This table gives calculated values of the change in volume per atom and substitution energy for 7 niobium-doped crystals. All values come from rev-vdW-DF2 calculations run in CP2K 2026.2.

| crystal | crystal structure | defect | change in volume (%) | substitution energy (eV) |
|---|---|---|---|---|
| LiSn2SbO6 | R3 | Nb-doped, cell of 30 atoms | 1.2 | -3.237 |
| TaSe2 | P6_3/mmc | Nb-doped, cell of 24 atoms | 0.1 | -0.115 |
| TaSnSe4 | P-3m1 | Nb-doped, cell of 24 atoms | 0.1 | -0.121 |
| TaTeSe | P-6m2 | Nb-doped, cell of 24 atoms | 0.0 | -0.373 |
| TaMoSe4 | P-6m2 | Nb-doped, cell of 24 atoms | -0.1 | -0.146 |
| TaWTe4 | P-6m2 | Nb-doped, cell of 24 atoms | -0.4 | -1.470 |
| TiSnSe2S2 | P2/m | Nb-doped, cell of 24 atoms | -1.8 | -2.290 |

With -0.115 eV, the substitution energy of Nb-doped TaSe2 is the highest in this table. The substitution energy of Nb-doped LiSn2SbO6, -3.237 eV, is the lowest. For these crystals, knowing the substitution energy tells you little about the change in volume per atom. Among the crystals in the table, 3 contain tin. Their mean substitution energy is -1.883 eV, compared with -0.526 eV for all others. The defect energies are for neutral defects, with atoms exchanged with the pure elements.